Below are the density and volume per atom of 9 crystals that contain arsenic. The values are results of PBEsol+SOC calculations carried out with the unnamed code. The column of mean atomic mass is derived from the formula of each crystal rather than calculated.

| crystal | structure | density (g/cm³) | mean atomic mass (u) | volume per atom (Å³) |
|---|---|---|---|---|
| Sc2Ga2As3N | I4/mmm | 5.6 | 58.5 | 17.4 |
| GaInAs2 | P-4m2 | 5.5 | 83.6 | 25.3 |
| TlAs | CsCl type | 10.1 | 139.7 | 23.1 |
| GaInAs2 | P3m1 | 5.5 | 83.6 | 25.4 |
| Mg3As2 | P-3m1 | 3.5 | 44.6 | 21.0 |
| Ni2SbAs | P-6m2 | 8.5 | 78.5 | 15.4 |
| BaPdAs | P-6m2 | 7.0 | 106.2 | 25.3 |
| Sc2In2As3N | I4/mmm | 6.0 | 69.8 | 19.4 |
| Sc2Al2As3N | I4/mmm | 4.6 | 47.8 | 17.1 |

The highest density in the table is that of TlAs, 10.1 g/cm³, and the lowest is that of Mg3As2, 3.5 g/cm³. A higher density usually goes together with a higher mean atomic mass in this table. Sc2In2As3N has a higher density than GaInAs2 (P-4m2) (6.0 g/cm³ against 5.5 g/cm³), but its mean atomic mass is lower (69.8 u against 83.6 u). The lower density of GaInAs2 (P-4m2) compared with Sc2In2As3N follows from the room its atoms occupy, 25.3 Å³ per atom against 19.4 Å³. This outweighs their higher mean mass.